# Computed effective hole mass and minimum direct gap for crystals of space group Cm

Below are 6 crystals of space group Cm with their effective hole mass and minimum direct gap. We computed them with LAK, using VASP. Geometries were taken from an earlier relaxation with PBEsol. The mean atomic mass was not computed. It is taken from each formula.

\begin{tabular}{lrrr}
\hline
crystal & mean atomic mass (u) & hole mass (mₑ) & minimum direct gap (eV) \\
\hline
Al4GaBN6 & 22.71 & 0.8 & 4.86 \\
Ti2SnPb3O9 & 65.34 & 0.7 & 3.19 \\
AlGa6InN8 & 42.01 & 0.7 & 2.31 \\
Sc5GaIn2N8 & 39.76 & 0.8 & 1.72 \\
In3AsP2 & 80.22 & 0.2 & 1.22 \\
Hf4TeSe7 & 116.20 & 0.3 & 0.48 \\
\hline
\end{tabular}

In most cases, the crystal with the larger effective hole mass has the lower mean atomic mass. Not all crystals follow this. Hf4TeSe7 has a larger effective hole mass than In3AsP2, 0.3 mₑ against 0.2 mₑ. Its mean atomic mass, 116.20 u, is still higher than the 80.22 u of In3AsP2. For the 3 crystals that contain gallium, the effective hole mass averages 0.8 mₑ. The remaining crystals average 0.4 mₑ.